Effective electron mass, minimum direct gap and effective hole mass of crystals that contain silicon

The effective electron mass, minimum direct gap and effective hole mass of 7 crystals that contain silicon are shown below. They were computed with VASP 6.6.1 at the optB88-vdW level. The crystal structures had been relaxed with PBEsol before these calculations. The column for mean atomic mass is taken from the formula of each crystal. It is not a calculated result.

| crystal | electron mass (mₑ) | minimum direct gap (eV) | mean atomic mass (u) | hole mass (mₑ) |
|---|---|---|---|---|
| Hf3SiO8 (C2/m) | 0.7 | 2.8 | 57.63 | 2.511 |
| SiSn3O8 (C2/m) | 0.2 | 1.5 | 42.68 | 1.522 |
| LuScSi2O7 (C2) | 2.2 | 4.9 | 35.28 | 2.646 |
| SiGe3O8 (C2/m) | 0.3 | 2.2 | 31.16 | 1.333 |
| SiGe3O8 (C2) | 0.5 | 3.8 | 31.16 | 2.829 |
| ScInSi2O7 (C2) | 0.5 | 3.7 | 29.81 | 2.268 |
| SiCO4 (C222_1) | 0.6 | 6.5 | 17.35 | 2.012 |

The effective electron mass and the minimum direct gap tend to rise together. A larger effective electron mass usually goes with a larger minimum direct gap. Hf3SiO8 and SiGe3O8 (C2) are an exception. Hf3SiO8 has the larger effective electron mass (0.7 mₑ against 0.5 mₑ). Yet its minimum direct gap is smaller, at 2.8 eV against 3.8 eV. Of the crystals in the table, LuScSi2O7 has the largest effective electron mass, at 2.2 mₑ. SiSn3O8 has the smallest, at 0.2 mₑ.